## Mean nearest-neighbour distance and formation energy for crystals of space group P3m1 that contain tellurium

Listed below are 13 crystals of space group P3m1 that contain tellurium with their mean nearest-neighbour distance and formation energy. All values were calculated with PET-MAD-S 1.6+D3(BJ), using UPET 0.3.1.

| crystal | mean nearest-neighbour distance (Å) | formation energy (eV/atom) |
|---|---|---|
| HgPbTe2 | 2.9077 | -0.210 |
| Bi5SbTe6 | 3.0765 | -0.216 |
| HgZnTe2 | 2.6914 | -0.357 |
| Ga3InTe4 | 2.6157 | -0.432 |
| NaBiTe2 | 2.9433 | -0.456 |
| Ga2TeSe | 2.4981 | -0.536 |
| Cd4Hg2TeS5 | 2.5541 | -0.610 |
| W2Mo2TeSe7 | 2.5438 | -0.624 |
| Ga4TeSe2S | 2.4552 | -0.625 |
| GaIn7TeSe7 | 2.6475 | -0.626 |
| Al4TeSeS2 | 2.4335 | -0.789 |
| Zn2Cd4TeS5 | 2.4497 | -0.824 |
| Zn4TeSeS2 | 2.3853 | -0.828 |

As a rule, though with exceptions, a crystal with a larger mean nearest-neighbour distance here also has a higher formation energy. Not every pair follows the tendency. GaIn7TeSe7 has a larger mean nearest-neighbour distance than Ga2TeSe (2.6475 Å and 2.4981 Å), but its formation energy is lower (-0.626 eV/atom and -0.536 eV/atom). NaBiTe2 and HgZnTe2 give one more counter-example. With the larger mean nearest-neighbour distance of the two, 2.9433 Å against 2.6914 Å, NaBiTe2 still has the lower formation energy: -0.456 eV/atom against -0.357 eV/atom. The mean nearest-neighbour distance ranges from 2.3853 Å for Zn4TeSeS2 to 3.0765 Å for Bi5SbTe6.